# Computed lattice parameter c, density and volume per atom for crystals of the NiAs type

For 10 crystals of the NiAs type, the lattice parameter c, density and volume per atom given here were obtained from revTPSS calculations carried out with VASP. The mean atomic mass is fixed by the formula of each crystal and is therefore not a calculated quantity.

\begin{tabular}{lrrrr}
\hline
crystal & c (Å) & density (g/cm³) & volume per atom (Å³) & mean atomic mass (u) \\
\hline
SiC & 4.73 & 4.0 & 8.314 & 20.0 \\
PdSb & 5.58 & 9.4 & 20.102 & 114.1 \\
MnBi & 5.68 & 9.9 & 22.182 & 132.0 \\
ZrTe & 7.94 & 7.8 & 23.411 & 109.4 \\
CoS & 5.13 & 6.2 & 12.134 & 45.5 \\
InP & 6.56 & 5.8 & 20.901 & 72.9 \\
CdSe & 6.64 & 6.9 & 23.174 & 95.7 \\
AlAs & 5.98 & 4.7 & 18.020 & 51.0 \\
MgSe & 6.44 & 4.2 & 20.642 & 51.6 \\
PtSi & 5.28 & 11.9 & 15.617 & 111.6 \\
\hline
\end{tabular}

In general, a larger volume per atom goes along with a larger lattice parameter c in this set. The tendency does not hold for every pair. MnBi has the larger volume per atom (22.182 Å³ against 20.642 Å³ for MgSe), yet its lattice parameter c of 5.68 Å is smaller than that of MgSe, at 6.44 Å. The lattice parameter c is largest for ZrTe, at 7.94 Å, and smallest for SiC, at 4.73 Å.